This report covers 6 crystals of space group R-3m. Their band gap and effective hole mass were obtained from LDA (VWN) calculations carried out with FLEUR. We did not relax the structures with the same method. They had been relaxed with PBE before these calculations. Unlike the other columns, the mean atomic mass needs no calculation. It follows from the formula.

```
crystal  band gap (eV)  mean atomic mass (u)  hole mass (mₑ)
ZrSn3S8           0.46                 58.65           0.942
ZrHfO4            3.29                 55.62           0.704
NaCoO2            0.68                 28.48           4.485
LiAlO2            6.11                 16.48           1.759
SrSnSe2           0.97                 91.07           0.324
SrMgBr4           2.35                 71.92           1.132
```

- Among these crystals, SrSnSe2 has the smallest effective hole mass, 0.324 mₑ, while NaCoO2 has the largest effective hole mass, 4.485 mₑ.
- Crystals with a higher mean atomic mass tend to have a smaller effective hole mass, though this is not a strict rule.
- The tendency does not hold for SrMgBr4 and ZrHfO4. The mean atomic mass of SrMgBr4 is higher, 71.92 u compared with 55.62 u, but its effective hole mass, 1.132 mₑ, is larger than that of ZrHfO4, 0.704 mₑ.